### Log entry: distance to the site's neighbours and change in volume per atom of point defects in crystals that contain silicon

The table below lists distance to the site's neighbours and change in volume per atom for 10 point defects in crystals that contain silicon, all calculated with PET-MAD-S 1.6 in UPET.

```
crystal,crystal structure,defect,mean distance to neighbours (Å),change in volume (%)
ThPd2Si2,I4/mmm,"Ni-doped, cell of 25 atoms",2.3819,-1.1
ZrCuSiAs,P4/nmm,12.5% Ni,2.6617,-0.5
ThSi2,I4_1/amd,10% La,3.1768,0.4
PdSi,Pnma,12.5% Ga,2.6323,0.7
TiSi,Cmmm,6.25% Zr,2.8489,1.5
TiTaSi4,F222,25% Zr,2.7440,2.1
WSi2,I4/mmm,"Zr-doped, cell of 27 atoms",2.6667,2.2
Si5Ge3,Cm,8.33% Bi,2.6471,2.2
CoSi2,fluorite,"Pt-doped, cell of 24 atoms",2.4670,3.5
Si13C3,Pm,7.69% Sb,2.5300,7.5
```

The change in volume per atom of Si13C3 with 7.69% Sb is largest in the table at 7.5 %, while that of Ni-doped ThPd2Si2 is smallest at -1.1 %. We see no clear connection between change in volume per atom and distance to the site's neighbours for these crystals.